Comparison of change in volume per atom and distance to the site's neighbours across antimony-doped crystals

For 9 antimony-doped crystals, the change in volume per atom and distance to the site's neighbours were calculated with MACE-MPA-0, using MACE, and the results are collected in the following table.

```json
[
  {"crystal": "NaPN2", "crystal structure": "I-42d", "defect": "Sb-doped, cell of 32 atoms", "change in volume (%)": 6.1, "mean distance to neighbours (Å)": 1.98},
  {"crystal": "SiGeO4", "crystal structure": "P-42_1m", "defect": "Sb-doped, cell of 24 atoms", "change in volume (%)": 5.2, "mean distance to neighbours (Å)": 2.00},
  {"crystal": "GeSn2Te4", "crystal structure": "P-1", "defect": "Sb-doped, cell of 35 atoms", "change in volume (%)": 0.4, "mean distance to neighbours (Å)": 3.10},
  {"crystal": "SnSeS", "crystal structure": "C2", "defect": "Sb-doped, cell of 24 atoms", "change in volume (%)": 1.1, "mean distance to neighbours (Å)": 2.94},
  {"crystal": "Mg6TeSe3S2", "crystal structure": "P3m1", "defect": "Sb-doped, cell of 36 atoms", "change in volume (%)": 2.4, "mean distance to neighbours (Å)": 2.78},
  {"crystal": "AlNi", "crystal structure": "CsCl type", "defect": "Sb-doped, cell of 32 atoms", "change in volume (%)": 2.1, "mean distance to neighbours (Å)": 2.57},
  {"crystal": "ZrO2", "crystal structure": "Pca2_1", "defect": "Sb-doped, cell of 48 atoms", "change in volume (%)": 0.5, "mean distance to neighbours (Å)": 2.17},
  {"crystal": "InGaZnO4", "crystal structure": "R3m", "defect": "Sb-doped, cell of 28 atoms", "change in volume (%)": 4.0, "mean distance to neighbours (Å)": 2.22},
  {"crystal": "Si13Ge3", "crystal structure": "R3m", "defect": "Sb-doped, cell of 32 atoms", "change in volume (%)": 1.2, "mean distance to neighbours (Å)": 2.58}
]
```

The distance to the site's neighbours ranges from 1.98 Å for Sb-doped NaPN2 to 3.10 Å for Sb-doped GeSn2Te4. The distance to the site's neighbours and the change in volume per atom are seen to move in opposite directions in most cases, so that crystals with a larger distance to the site's neighbours tend to show a smaller change in volume per atom. Exceptions do occur. For Sb-doped Mg6TeSe3S2, a distance to the site's neighbours of 2.78 Å is found together with a change in volume per atom of 2.4 %, and for Sb-doped ZrO2, a distance to the site's neighbours of 2.17 Å together with a change in volume per atom of 0.5 %. Thus Sb-doped Mg6TeSe3S2 has the larger distance to the site's neighbours, but its change in volume per atom is larger. Averaged over the 3 crystals that contain oxygen, the distance to the site's neighbours comes to 2.13 Å, against 2.66 Å for the crystals that do not.